The table below lists the density of states near the Fermi level, work function and maximum atomic spin moment of 7 films with (110) faces, all calculated with AM05 in SIESTA. Structural relaxation had been carried out beforehand with PBE, and these structures were used without change.

| crystal | crystal structure | film | DOS within 0.2 eV of the Fermi level (states/eV per atom) | work function (eV) | max. spin moment of an atom (μB) |
|---|---|---|---|---|---|
| MnGa(110) | P4/mmm | 3.8 Å | 1.102 | 4.19 | 3.46 |
| FePd(110) | P4/mmm | 9.6 Å | 0.901 | 4.35 | 3.19 |
| Fe2NiRu(110) | P4/mmm | 4.2 Å | 1.673 | 4.54 | 3.00 |
| Fe2CoNi(110) | P4/mmm | 8.2 Å | 0.840 | 4.45 | 2.92 |
| Mn3Zn2Al(110) | P4/mmm | 3.9 Å | 0.926 | 3.89 | 3.94 |
| FeNi2(110) | I4/mmm | 5.3 Å | 1.233 | 4.45 | 3.00 |
| Fe5Ni4Pt(110) | Pmmm | 8.4 Å | 0.918 | 4.79 | 2.97 |

Of all entries, Mn3Zn2Al(110) shows the largest maximum atomic spin moment and Fe2CoNi(110) the smallest. A larger work function generally goes along with a smaller maximum atomic spin moment in this set. Not every pair follows this pattern. Although Fe2NiRu(110) has a larger work function than Fe2CoNi(110), 4.54 eV versus 4.45 eV, its maximum atomic spin moment of 3.00 μB is larger than that of Fe2CoNi(110), which is 2.92 μB.